We calculate band gaps for 9 crystals that contain indium with PW91, using ABINIT 10.8.3, and list them below. A prior relaxation with PBE supplies the structures used here. Mean atomic masses come from the chemical formulas, not from the calculations. Measured band gaps are usually larger than those calculated with PW91.

| crystal | structure | mean atomic mass (u) | band gap (eV) |
|---|---|---|---|
| NbInO4 | Cmmm | 45.3 | 2.0 |
| Ga3InO6 | Cm | 42.0 | 1.7 |
| Sc2AlGaIn2N6 | Pm | 41.7 | 1.6 |
| AlIn3O6 | R3 | 46.7 | 1.6 |
| ScInN2 | Cm | 46.9 | 1.5 |
| AlGaIn2P4 | P-42m | 56.3 | 1.1 |
| VInC2 | R3m | 47.4 | 0.6 |
| AlIn3N4 | Cmmm | 53.4 | 0.3 |
| InN | rock salt | 64.4 | 0.0 |

As a rule, where the mean atomic mass is higher, the band gap is smaller. Not every pair follows the rule. The mean atomic mass of NbInO4 is higher than that of Sc2AlGaIn2N6, 45.3 u against 41.7 u, yet its band gap, 2.0 eV, is larger than that of Sc2AlGaIn2N6, 1.6 eV. With almost equal mean atomic masses (46.7 u and 47.4 u), AlIn3O6 and VInC2 still differ clearly in band gap: 1.6 eV against 0.6 eV. The mean band gap is 1.8 eV for the 3 crystals that contain oxygen and 0.8 eV for all others. Of all entries, NbInO4 has the largest band gap, 2.0 eV, and InN the smallest, 0.0 eV.